The table below lists the band gaps of 8 crystals that contain barium, as calculated with vdW-DF-cx in SIESTA. The structures used here had previously been relaxed with PBE. The column of mean atomic mass followed from the formula alone and was not part of the calculated results.

\begin{tabular}{lrrr}
\hline
crystal & structure & mean atomic mass (u) & band gap (eV) \\
\hline
BaVS3 & P6\_3/mmc & 56.89 & 0.0 \\
Ba2TaFeO6 & P4/mmm & 60.74 & 0.0 \\
BaSrO2 & R-3m & 64.24 & 2.6 \\
BaSnS3 & P6\_3/mmc & 70.44 & 0.3 \\
BaHf2SnO6 & P4/mmm & 70.90 & 3.0 \\
BaPSe3 & P2\_1/c & 81.04 & 2.2 \\
BaMnSbF & P4/nmm & 83.26 & 0.6 \\
BaFeSbF & P4/nmm & 83.48 & 0.0 \\
\hline
\end{tabular}

The band gap of BaSnS3 was 0.3 eV and that of BaHf2SnO6 was 3.0 eV, a clear difference, while their mean atomic mass was nearly equal at 70.44 u and 70.90 u. Knowing the mean atomic mass of a crystal in this table gave little indication of its band gap. The 3 crystals that contain oxygen had a mean band gap of 1.9 eV, compared with 0.6 eV for the others.